**Table of Fermi velocity and maximum atomic spin moment for crystals of space group P4/mmm**

Using PBEsol in CP2K, we calculate the Fermi velocity and maximum atomic spin moment for each of 10 crystals of space group P4/mmm. The table shows the values.

```
crystal	mean Fermi velocity (×10⁵ m/s)	max. spin moment of an atom (μB)
NiAg	2.6	0.35
Mn2CoNi	2.6	3.37
NbCo2Pt	3.2	0.46
FeNiPt2	3.5	3.32
SrFeO2	3.5	2.87
Mn2CoPd	3.6	3.76
CaFeO2	3.8	2.77
MgFeO2	4.2	2.66
Zn2FeW	5.0	2.64
Al2CoPt	6.2	0.77
```

The maximum atomic spin moment ranges from 0.35 μB for NiAg to 3.76 μB for Mn2CoPd. Sorting by Fermi velocity leaves the maximum atomic spin moment without a clear pattern. Among the crystals that contain platinum, 3 in all, the mean maximum atomic spin moment is 1.52 μB. For the rest it is 2.63 μB.